This table holds calculated volume per atom and band gap for 9 crystals of space group P-4m2 that contain oxygen. The method was r2SCAN, and the program was VASP.

<table>
<tr><th>crystal</th><th>volume per atom (Å³)</th><th>band gap (eV)</th></tr>
<tr><td>Hf3WO8</td><td>10.679</td><td>0.0</td></tr>
<tr><td>Ba3Ca3InBiO2</td><td>28.096</td><td>0.0</td></tr>
<tr><td>HfTi3O8</td><td>10.108</td><td>2.7</td></tr>
<tr><td>HfPbO4</td><td>12.021</td><td>0.8</td></tr>
<tr><td>La2O3</td><td>18.639</td><td>2.5</td></tr>
<tr><td>Hf3VO8</td><td>10.537</td><td>0.0</td></tr>
<tr><td>ZrGe3O8</td><td>10.301</td><td>2.1</td></tr>
<tr><td>ZrHf2NbO8</td><td>10.932</td><td>0.0</td></tr>
<tr><td>KLiH2O2</td><td>11.506</td><td>4.1</td></tr>
</table>

The 5 crystals that contain hafnium have a mean band gap of 0.7 eV, the others one of 2.2 eV. No clear link between band gap and volume per atom appears here. Whether every crystal here can actually be made is not shown by calculations of this kind. Some exist only on paper.